# Density, volume per atom, effective electron mass and effective hole mass of crystals of space group P-6m2

Below are the density, volume per atom, effective electron mass and effective hole mass for 7 crystals of space group P-6m2. I computed every value with LDA in GPAW 26.7.0.

| crystal | density (g/cm³) | volume per atom (Å³) | electron mass (mₑ) | hole mass (mₑ) |
|---|---|---|---|---|
| La2LuScO6 | 6.6 | 14.9 | 0.984 | 2.241 |
| AlGaIn2O6 | 6.4 | 11.0 | 0.244 | 1.808 |
| WSeS | 9.0 | 18.2 | 0.529 | 0.823 |
| AlGaIn2S6 | 4.3 | 20.2 | 0.090 | 0.776 |
| GaBP2 | 3.0 | 19.9 | 0.206 | 0.626 |
| GaInS2 | 4.5 | 22.7 | 0.146 | 0.288 |
| Ga2SeS | 4.7 | 22.2 | 0.151 | 0.270 |

Crystals with a higher density mostly have a larger effective electron mass as well, though not in every case. GaInS2 and GaBP2 do not fit the trend: density 4.5 g/cm³ against 3.0 g/cm³, yet effective electron mass 0.146 mₑ against 0.206 mₑ, so the effective electron mass of GaInS2 is smaller. The density of WSeS, 9.0 g/cm³, is the highest density here, while that of GaBP2, 3.0 g/cm³, is the lowest density.

LDA tends to underestimate volumes a little, and the densities come out a little high as a result.